## Tin-doped crystals compared by substitution energy and maximum gap near the Fermi level

The table below lists 7 tin-doped crystals with their substitution energy and maximum gap near the Fermi level, all of them calculated with LDA in Quantum ESPRESSO 7.5.

| crystal | crystal structure | defect | substitution energy (eV) | max. gap near the Fermi level (eV) |
|---|---|---|---|---|
| GaInO3 | P6_3/mmc | Sn-doped, cell of 30 atoms | 0.904 | 1.538 |
| AlGaInAs3 | Cm | Sn-doped, cell of 36 atoms | 1.204 | 0.371 |
| BaZrO3 | cubic perovskite | Sn-doped, cell of 40 atoms | 5.220 | 3.316 |
| BaTiO3 | cubic perovskite | Sn-doped, cell of 40 atoms | 4.688 | 1.887 |
| ScGaIn4N6 | P3m1 | Sn-doped, cell of 36 atoms | 0.318 | 0.203 |
| AlGa2InO6 | R3 | Sn-doped, cell of 40 atoms | 1.608 | 2.514 |
| InPS4 | I-4 | Sn-doped, cell of 30 atoms | 1.464 | 2.098 |

The substitution energy and the maximum gap near the Fermi level go the same way on the whole, in that the higher the one, the larger the other, as a rule rather than without fail. An exception is Sn-doped AlGaInAs3: its substitution energy is higher than that of Sn-doped GaInO3 (1.204 eV against 0.904 eV), yet its maximum gap near the Fermi level is smaller (0.371 eV against 1.538 eV). Averaged over the 4 crystals that contain oxygen, the maximum gap near the Fermi level is 2.314 eV. For the remaining ones it is 0.891 eV. All the defects are neutral, with energies taken for atoms exchanged with the pure elements.